## Computed work function and mean nearest-neighbour distance for a set of films with (111) faces

The table below summarises the work function and mean nearest-neighbour distance of 13 films with (111) faces. All values were obtained from PBE calculations performed in Quantum ESPRESSO 7.5.

```
crystal        crystal structure                     film  work function (eV)  mean nearest-neighbour distance (Å)
Tl(111)                      bcc                    5.7 Å                3.68                               3.3497
Sn(111)                      fcc                    5.6 Å                3.97                               3.2404
Nb2In5(111)                    –   8 Å, Nb at the surface                3.98                               2.9434
Ag(111)                      fcc                   12.0 Å                4.49                               2.9341
Ti(111)                      fcc                   19.0 Å                4.47                               2.8389
Al3Cu(111)            Cu3Au type                   11.4 Å                3.98                               2.6923
Ir(111)                      fcc                    6.7 Å                5.35                               2.6841
Rh(111)                        –   9 Å, Rh at the surface                5.14                               2.6811
W(111)                       bcc                    6.4 Å                4.09                               2.6433
Al3Cu2(111)                    –  12 Å, Cu at the surface                4.64                               2.6041
Cu3Pd(111)            Cu3Au type                    8.6 Å                4.83                               2.5969
Al3Pd2Ge(111)                  –  14 Å, Ge at the surface                4.67                               2.5472
Ni(111)                      fcc                    4.1 Å                5.03                               2.4438
```

The mean nearest-neighbour distance and the work function broadly move in opposite directions: where the former is larger, the latter is usually smaller. Comparing Ir(111) with Al3Pd2Ge(111) illustrates a departure from the trend. With a mean nearest-neighbour distance of 2.6841 Å against 2.5472 Å, Ir(111) might be expected to follow the pattern, yet its work function of 5.35 eV is larger than the 4.67 eV found for Al3Pd2Ge(111).

Across the table, the work function spans from 3.68 eV in Tl(111) up to 5.35 eV in Ir(111). Despite an almost identical mean nearest-neighbour distance, at 2.6923 Å for Al3Cu(111) and 2.6841 Å for Ir(111), the two crystals differ markedly in work function: 3.98 eV against 5.35 eV.